# Crystals of space group R-3m: densities of states near the Fermi level

The table lists the densities of states near the Fermi level of 11 crystals of space group R-3m, calculated with LDA in CP2K 2026.2. All structures used here had previously been relaxed with PBEsol. The mean atomic mass requires no calculation beyond the formula, so it is not a computed result.

| crystal | mean atomic mass (u) | DOS within 0.2 eV of the Fermi level (states/eV per atom) |
|---|---|---|
| Mn2GaCo4Sn | 66.76 | 0.485 |
| Zr2Ti3N5 | 39.61 | 0.388 |
| Al6Ni | 31.51 | 0.389 |
| Ti5CN4 | 30.74 | 0.376 |
| Mg4AlSb | 40.99 | 0.190 |
| AgSbTe2 | 121.21 | 0.286 |
| InCu3O2 | 56.24 | 0.086 |
| Zr5Al2C3 | 54.61 | 0.285 |
| Co3Ge2S2 | 55.17 | 0.635 |
| Al4NiHg | 61.20 | 0.316 |
| Ag5AsBr2 | 96.76 | 0.206 |

Knowing the density of states near the Fermi level of a crystal in this table says little about its mean atomic mass. The highest density of states near the Fermi level in the table belongs to Co3Ge2S2 (0.635 states/eV per atom), the lowest to InCu3O2 (0.086 states/eV per atom).